# Table of change in volume per atom, density of states near the Fermi level and distance to the site's neighbours for point defects in crystals that contain oxygen

Listed below are 7 point defects in crystals that contain oxygen. For each, the change in volume per atom, density of states near the Fermi level and distance to the site's neighbours were obtained by calculation with PBEsol in Quantum ESPRESSO 7.5.

| crystal | crystal structure | defect | change in volume (%) | DOS within 0.4 eV of the Fermi level (states/eV per atom) | mean distance to neighbours (Å) |
|---|---|---|---|---|---|
| TiCdAg2O4 | P-3m1 | Ga-doped, cell of 32 atoms | -0.16 | 0.635 | 2.041 |
| RuO2 | I4_1/amd | 10% Sb | 1.47 | 0.614 | 2.046 |
| Ba3ZnRu2O9 | P-3m1 | Rh-doped, cell of 30 atoms | 0.25 | 0.614 | 1.990 |
| Ba2LaCu3O7 | Pmmm | 7.14% N | 0.66 | 0.377 | 1.889 |
| ReO3 | P6_322 | 25% Nb, +1.5% biaxial strain in the (0001) plane | 1.84 | 0.247 | 1.972 |
| Ba2TaSnO6 | P4/mmm | 8.33% H | 1.87 | 0.140 | 2.140 |
| AlGaCO | P3m1 | Si-doped, cell of 36 atoms | 1.78 | 0.086 | 2.336 |

A larger change in volume per atom goes, as a rule, with a lower density of states near the Fermi level. A counterexample is provided by RuO2 with 10% Sb and Ba2LaCu3O7 with 7.14% N. The change in volume per atom is 1.47 % for RuO2 with 10% Sb and 0.66 % for Ba2LaCu3O7 with 7.14% N, so that of RuO2 with 10% Sb is larger. The density of states near the Fermi level is 0.614 states/eV per atom for RuO2 with 10% Sb and 0.377 states/eV per atom for Ba2LaCu3O7 with 7.14% N, so that of RuO2 with 10% Sb is higher. The density of states near the Fermi level ranges from 0.086 states/eV per atom for Si-doped AlGaCO to 0.635 states/eV per atom for Ga-doped TiCdAg2O4.